The table below lists the lattice parameter a, bulk modulus, elastic constant C44 and elastic constant C11 of 11 crystals with the rock-salt structure, all calculated with PET-MAD-S 1.6 in UPET.

| crystal | a (Å) | bulk modulus (GPa) | C44 (GPa) | C11 (GPa) |
|---|---|---|---|---|
| WC | 4.36 | 337.5 | 65.2 | 726 |
| TiN | 4.24 | 252.3 | 118.6 | 550 |
| ZrC | 4.72 | 210.2 | 140.7 | 451 |
| AlP | 5.06 | 104.8 | 61.2 | 201 |
| MgS | 5.21 | 81.8 | 56.8 | 153 |
| PbS | 5.98 | 56.7 | 16.5 | 131 |
| NaF | 4.60 | 53.5 | 26.7 | 119 |
| InSb | 6.08 | 51.1 | 16.4 | 119 |
| ZnTe | 5.73 | 55.5 | 29.2 | 103 |
| InSe | 5.87 | 52.0 | 19.4 | 87 |
| LiH | 4.00 | 36.9 | 52.7 | 77 |

The elastic constant C11 is highest for WC, at 726 GPa, and lowest for LiH, at 77 GPa. In most of the table, the bulk modulus grows with the elastic constant C11, so that a higher elastic constant C11 tends to come with a higher bulk modulus. InSb and ZnTe go against this. Although InSb has the higher elastic constant C11 of the two (119 GPa and 103 GPa), its bulk modulus of 51.1 GPa is lower than the 55.5 GPa of ZnTe.